The maximum shift of a host atom and defect formation energy of indium interstitials

The table lists 9 indium interstitials. For each one it gives the maximum shift of a host atom and defect formation energy. All values were calculated with SevenNet-l3i5 in SevenNet 0.13.0.

| crystal | crystal structure | defect | max. shift of a host atom (Å) | defect formation energy (eV) |
|---|---|---|---|---|
| Na3In2Ag | Fd-3m | In interstitial, cell of 25 atoms | 2.25 | 0.45 |
| GaInN2 | R3m | In interstitial, cell of 29 atoms | 1.96 | 4.91 |
| ZnIn4CdO8 | F-43m | In interstitial, cell of 29 atoms | 1.75 | 3.25 |
| InAlN2 | Cm | In interstitial, cell of 37 atoms | 1.30 | 6.43 |
| InN | rock salt | In interstitial, cell of 33 atoms | 0.58 | 5.61 |
| InAg3 | Cu3Au type | In interstitial, cell of 33 atoms | 0.54 | 1.61 |
| GaInO3 | R-3 | In interstitial, cell of 41 atoms | 0.53 | 5.65 |
| InAlSb2 | R3m | In interstitial, cell of 29 atoms | 0.32 | 1.60 |
| In2AsP | P-4m2 | In interstitial, cell of 33 atoms | 0.29 | 2.27 |

The defect formation energy ranges from 0.45 eV for the In interstitial in Na3In2Ag up to 6.43 eV for the In interstitial in InAlN2. Knowing the defect formation energy of a crystal in this table tells you little about its maximum shift of a host atom. 3 crystals in the table contain nitrogen. Their mean defect formation energy is 5.65 eV. For the rest, it is 2.47 eV.

Each defect is neutral. Its energy is given for atoms exchanged with the pure elements.